Bulk modulus and Debye temperature of crystals of four elements

Here are 15 crystals of four elements. For each one the table gives the bulk modulus and Debye temperature. These are calculated values, from PBEsol runs in VASP 6.6.1.

```
crystal      structure  bulk modulus (GPa)  elastic Debye temperature (K)
K2Na2AsCl       Pmn2_1                  13                         186.34
Rb2KAu3Sb2        R-3m                  20                         109.21
Rb2NaYCl6        Fm-3m                  21                         210.26
ZrInAgTe3       P2_1/m                  33                         180.19
Ga2Sb2As3P          Pm                  35                         211.86
Ba4Sr2H3N3        C2/m                  37                         250.05
Ba2Mg4Bi3As         Cm                  38                         217.74
Cd2Hg3Te4Se       Imm2                  43                         146.00
Cd3HgSe2S2        P3m1                  56                         184.27
Mg2AlCuSe4       I-42m                  58                         258.19
TiPbTeO2          P4mm                  96                         278.00
SrMnTeO6          P312                 108                         442.73
MnCdCoSi          P4mm                 154                         439.06
SrHfAl2O6       P4/mmm                 207                         690.43
TaNbGa2O8           P2                 208                         524.26
```

On the whole, a crystal with a higher Debye temperature also has a higher bulk modulus. This is a tendency, not a law. Rb2NaYCl6 and Cd2Hg3Te4Se break the pattern. With 210.26 K against 146.00 K, Rb2NaYCl6 has the higher Debye temperature. Its bulk modulus of 21 GPa is lower than the 43 GPa of Cd2Hg3Te4Se. Likewise, compare Ga2Sb2As3P with Cd3HgSe2S2. With 211.86 K, Ga2Sb2As3P has the higher Debye temperature, while Cd3HgSe2S2 has 184.27 K. Still, the bulk modulus of Ga2Sb2As3P is lower: 35 GPa, whereas Cd3HgSe2S2 has 56 GPa. Take the averages. The 4 crystals that contain oxygen come to 483.86 K in Debye temperature, and the rest to 217.56 K.